### Crystals of two elements compared by mean nearest-neighbour distance, density and formation energy

Calculations with LDA in CP2K 2026.2 provided the mean nearest-neighbour distance, density and formation energy of 19 crystals of two elements, which are summarized in the table below. The mean atomic mass listed in the table is not a calculated result. It follows directly from the chemical formula.

```
crystal,structure,mean nearest-neighbour distance (Å),mean atomic mass (u),density (g/cm³),formation energy (eV/atom)
Si11C,P3m1,2.22,26.7,2.5,0.1739
YP6,Pm-3m,2.33,39.2,2.7,0.9102
ZnAl,Cmmm,2.59,46.2,5.0,0.0853
ZrS2,P6_3mc,2.53,51.8,4.0,-1.7600
Ge2C,P3m1,2.07,52.4,6.1,0.4871
SiGe3,P-4m2,2.39,61.5,4.8,0.0114
SnO,Cmce,2.13,67.4,6.6,-1.2425
CuSe,rock salt,2.51,71.3,7.5,-0.1003
SiSn,P6_3mc,2.56,73.4,4.7,0.1466
InS,P6_3/mmc,2.50,73.4,4.8,-0.6342
ZnSe2,Pa-3,2.45,74.4,6.2,-0.3433
Ge11Sn,P3m1,2.43,76.5,5.6,0.0262
Cd3P2,Pn-3m,2.65,79.8,5.8,0.2218
ZrGe,Pnma,2.65,81.9,7.6,-0.9023
NiI,rock salt,2.67,92.8,8.1,0.0783
GaIn2,Cmmm,3.08,99.8,7.4,0.0517
In4Ag,P-6m2,3.06,113.4,8.2,0.0175
LaTe,rock salt,3.18,133.3,6.9,-1.6272
ZnBi,Pbca,2.64,137.2,8.9,0.1350
```

The formation energy ranges from -1.7600 eV/atom for ZrS2 to 0.9102 eV/atom for YP6. The formation energy does not follow the density in any evident way for this set of crystals.